# Band gap, volume per atom and density across crystals of space group Pnma, calculated values

For 14 crystals of space group Pnma I calculated the band gap, volume per atom and density with rev-vdW-DF2 in CP2K. The results are in the table that follows. The column with the mean atomic mass comes from the formula alone.

| crystal | band gap (eV) | mean atomic mass (u) | volume per atom (Å³) | density (g/cm³) |
|---|---|---|---|---|
| RuGe | 0.00 | 86.85 | 15.16 | 9.51 |
| PdSn | 0.00 | 112.56 | 20.39 | 9.17 |
| IrGe | 0.00 | 132.43 | 16.14 | 13.63 |
| HfSi | 0.00 | 103.29 | 17.02 | 10.08 |
| NiGe | 0.00 | 65.66 | 13.91 | 7.84 |
| Sc2Se3 | 0.20 | 65.37 | 21.16 | 5.13 |
| GeTe | 0.64 | 100.11 | 28.59 | 5.81 |
| Sb2Se3 | 0.75 | 96.09 | 28.50 | 5.60 |
| Ga2Se3 | 0.86 | 75.27 | 26.61 | 4.70 |
| BiSeI | 1.35 | 138.28 | 34.17 | 6.72 |
| Ba2CdS3 | 1.98 | 80.54 | 28.74 | 4.65 |
| CsSnBr3 | 2.42 | 98.27 | 37.33 | 4.37 |
| PbH3F | 4.16 | 45.84 | 16.15 | 4.71 |
| PbF2 | 4.25 | 81.73 | 16.62 | 8.17 |

In general, a higher density goes with a smaller band gap in this set, with some exceptions. One exception is PbF2: its density is higher than that of Sc2Se3 (8.17 g/cm³ against 5.13 g/cm³), yet its band gap is larger (4.25 eV against 0.20 eV).

I split the table into the 4 crystals that contain germanium and the remainder. The mean density is 9.20 g/cm³ in the first group and 6.33 g/cm³ in the second. With values of 4.70 g/cm³ and 4.71 g/cm³, Ga2Se3 and PbH3F are almost equal in density, yet their band gap differs clearly: 0.86 eV against 4.16 eV. The density ranges from 4.37 g/cm³ for CsSnBr3 to 13.63 g/cm³ for IrGe.